Results for films with (11-20) faces that contain oxygen: electron affinity and ionisation energy

The table below lists the electron affinity and ionisation energy of 18 films with (11-20) faces that contain oxygen, which I calculated with HSE06@PBE in GPAW. I took the geometries from a prior relaxation with PBE.

| crystal | crystal structure | film | electron affinity (eV) | ionisation energy (eV) |
|---|---|---|---|---|
| CsKO(11-20) | – | 8 Å, K at the surface | 1.288 | 3.00 |
| BaSrO2(11-20) | R-3m | 3.8 Å | 1.123 | 4.35 |
| Ba2SO(11-20) | P3m1 | 6.9 Å | 1.555 | 4.55 |
| Y2Te2O(11-20) | P-6m2 | 4.0 Å | 2.986 | 4.66 |
| NaLaSeO(11-20) | R3m | 12.0 Å | 2.083 | 4.70 |
| RbLuSO(11-20) | R3m | 5.5 Å | 2.017 | 4.97 |
| LiO(11-20) | P6_3/mmc | 7.9 Å | 1.898 | 5.92 |
| MgZnCdO3(11-20) | P3m1 | 8.4 Å | 4.227 | 6.79 |
| MgO(11-20) | P6_3/mmc | 3.5 Å | 2.265 | 6.81 |
| KCaCO3F(11-20) | P-6m2 | 7.7 Å | 1.587 | 7.08 |
| ZnCdO2(11-20) | P3m1 | 6.9 Å | 4.908 | 7.13 |
| MgZn2CdO4(11-20) | P3m1 | 6.7 Å | 4.309 | 7.13 |
| YAlO3(11-20) | R-3c | 5.3 Å | 1.990 | 7.52 |
| LiTaO3(11-20) | R-3 | 10.5 Å | 2.354 | 8.25 |
| AlGaO3(11-20) | R-3 | 7.4 Å | 4.492 | 8.39 |
| Ga2O3(11-20) | R-3 | 5.1 Å | 4.859 | 8.52 |
| Li2WGeO6(11-20) | R-3 | 7.6 Å | 4.910 | 8.64 |
| CdMoSnO6(11-20) | P312 | 10.7 Å | 4.969 | 8.74 |

The electron affinity and the ionisation energy mostly rise together in this table: a larger electron affinity usually goes with a higher ionisation energy. The tendency does not hold for Y2Te2O(11-20) and KCaCO3F(11-20). The electron affinity of Y2Te2O(11-20) is larger (2.986 eV, against 1.587 eV for KCaCO3F(11-20)). Its ionisation energy is lower (4.66 eV, against 7.08 eV). The ionisation energy ranges from 3.00 eV for CsKO(11-20) to 8.74 eV for CdMoSnO6(11-20).